Below are 8 crystals of the CsCl type that contain silicon with their volumes per atom, calculated with PBEsol using the unnamed code. The mean atomic mass is not a calculated result. It follows from the formula.

```
crystal	mean atomic mass (u)	volume per atom (Å³)
SiO	22	10.66
FeSi	42	10.20
SiC	20	8.97
RuSi	65	12.32
TiSi	38	14.61
TaSi	105	15.25
SiGe	50	16.39
SiPb	118	22.89
```

The range of volume per atom runs from 8.97 Å³ for SiC up to 22.89 Å³ for SiPb. As a rule, a larger volume per atom comes with a higher mean atomic mass here, with some exceptions. The tendency does not hold for SiO and FeSi. With 10.66 Å³, SiO has a larger volume per atom than FeSi (10.20 Å³), while its mean atomic mass, 22 u, is lower than that of FeSi (42 u).